## A table of density of states near the Fermi level, formation energy, elastic constant C44 and elastic constant C11 for crystals that contain aluminium

The density of states near the Fermi level, formation energy, elastic constant C44 and elastic constant C11 given below for 7 crystals that contain aluminium come from calculations with WC in SIESTA.

| crystal | structure | DOS within 0.2 eV of the Fermi level (states/eV per atom) | formation energy (eV/atom) | C44 (GPa) | C11 (GPa) |
|---|---|---|---|---|---|
| Al2In | CdI2 type | 0.4 | 0.141 | 2 | 84.5 |
| AlGaBi2 | P3m1 | 0.0 | 0.088 | 18 | 74.6 |
| Al2NiAg | R-3m | 0.4 | −0.244 | 40 | 193.8 |
| Ta2Al3Co | R-3m | 0.8 | −0.401 | 122 | 335.4 |
| Al2Au | antifluorite | 0.3 | −0.465 | 49 | 148.6 |
| Al2NiRu | P4/mmm | 0.4 | −0.702 | 122 | 307.8 |
| Al2Pt | antifluorite | 0.4 | −0.885 | 43 | 178.2 |

Ta2Al3Co stands out with the highest elastic constant C11, 335.4 GPa, whereas the lowest value, 74.6 GPa, is found for AlGaBi2. There is a general tendency for the elastic constant C11 to be higher where the elastic constant C44 is higher. Al2Au and Al2NiAg go against this tendency: with an elastic constant C44 of 49 GPa, Al2Au exceeds Al2NiAg (40 GPa) in this respect, yet its elastic constant C11, 148.6 GPa, is lower than that of Al2NiAg, 193.8 GPa.